Calculations with UPET at the PET-MAD-S 1.6 level furnish the change in volume per atom and distance to the site's neighbours of the 12 point defects in crystals that contain germanium collected in the following table.

| crystal | crystal structure | defect | change in volume (%) | mean distance to neighbours (Å) |
|---|---|---|---|---|
| SnGeSiC | P3m1 | 11.1% N | 0.155 | 1.814 |
| Si3Ge4C | Pm | 12.5% Sb | 3.607 | 2.554 |
| Ta2NbGe6 | C222 | Al-doped, cell of 36 atoms | 0.011 | 2.780 |
| Si4Ge7Sn | P3m1 | As-doped, cell of 36 atoms | 0.862 | 2.522 |
| Si3Ge5 | P3m1 | 16.7% Ga | 0.979 | 2.451 |
| Si3Ge | R3m | P-doped, cell of 28 atoms | -1.150 | 2.334 |
| Ge | P6_3/mmc | 6.25% Sb, +1.5% biaxial strain in the (0001) plane | 1.685 | 2.643 |
| Si2GeC | P3m1 | 25% P | -2.045 | 2.248 |
| Si3Ge3N8 | R-3m | Sb-doped, cell of 28 atoms | 4.294 | 1.964 |
| Si3Ge4Sn | Pmm2 | Al-doped, cell of 32 atoms | 0.625 | 2.453 |
| Ge4Sn | C2/m | 12.5% P | -1.343 | 2.453 |
| W3MoSi5Ge3 | Cm | 16.7% Zn | -0.242 | 2.648 |

One looks in vain here for a systematic link between the distance to the site's neighbours and the change in volume per atom. The change in volume per atom ranges from -2.045 % for Si2GeC with 25% P to 4.294 % for Sb-doped Si3Ge3N8. Although the distance to the site's neighbours of Si3Ge4C with 12.5% Sb, 2.554 Å, is close to that of As-doped Si4Ge7Sn, 2.522 Å, their changes in volume per atom differ markedly, at 3.607 % and 0.862 %.